# Films with (110) faces: mean nearest-neighbour distance, work function and surface energy from calculation

Using PBE as implemented in Quantum ESPRESSO 7.5, we computed the mean nearest-neighbour distance, work function and surface energy of 11 films with (110) faces, and the table shows them side by side.

<table>
<tr><th>crystal</th><th>crystal structure</th><th>film</th><th>mean nearest-neighbour distance (Å)</th><th>work function (eV)</th><th>surface energy (J/m²)</th></tr>
<tr><td>TlBi(110)</td><td>zinc blende</td><td>7.4 Å</td><td>3.02</td><td>4.166</td><td>0.2</td></tr>
<tr><td>CaB6(110)</td><td>Pm-3m</td><td>11.7 Å</td><td>1.85</td><td>5.076</td><td>3.0</td></tr>
<tr><td>MgRh(110)</td><td>CsCl type</td><td>4.4 Å</td><td>2.66</td><td>3.871</td><td>1.5</td></tr>
<tr><td>ZnNi(110)</td><td>P4/mmm</td><td>7.7 Å</td><td>2.49</td><td>4.473</td><td>1.6</td></tr>
<tr><td>TiTaRu2(110)</td><td>P4/mmm</td><td>8.8 Å</td><td>2.63</td><td>4.566</td><td>2.3</td></tr>
<tr><td>PbBi(110)</td><td>P4/mmm</td><td>12.5 Å</td><td>3.43</td><td>3.850</td><td>0.3</td></tr>
<tr><td>MnNiAs(110)</td><td>half-Heusler</td><td>10.0 Å</td><td>2.40</td><td>4.447</td><td>1.3</td></tr>
<tr><td>Ba2CaOsO6(110)</td><td>Fm-3m</td><td>11.9 Å</td><td>2.14</td><td>3.509</td><td>0.8</td></tr>
<tr><td>Al2CoRh(110)</td><td>P4/mmm</td><td>4.2 Å</td><td>2.48</td><td>4.702</td><td>2.1</td></tr>
<tr><td>Al2Pt(110)</td><td>antifluorite</td><td>10.5 Å</td><td>2.53</td><td>4.480</td><td>1.3</td></tr>
<tr><td>AlRu(110)</td><td>CsCl type</td><td>6.4 Å</td><td>2.58</td><td>4.708</td><td>2.2</td></tr>
</table>

A higher surface energy generally goes with a larger work function here, although individual crystals may not follow it. Ba2CaOsO6(110) and TlBi(110) do not fit the pattern. The surface energy of Ba2CaOsO6(110), 0.8 J/m², is higher than that of TlBi(110), 0.2 J/m², but its work function is smaller: 3.509 eV versus 4.166 eV. At the top stands CaB6(110), whose surface energy of 3.0 J/m² is the highest in the table. At the other end lies TlBi(110), at 0.2 J/m².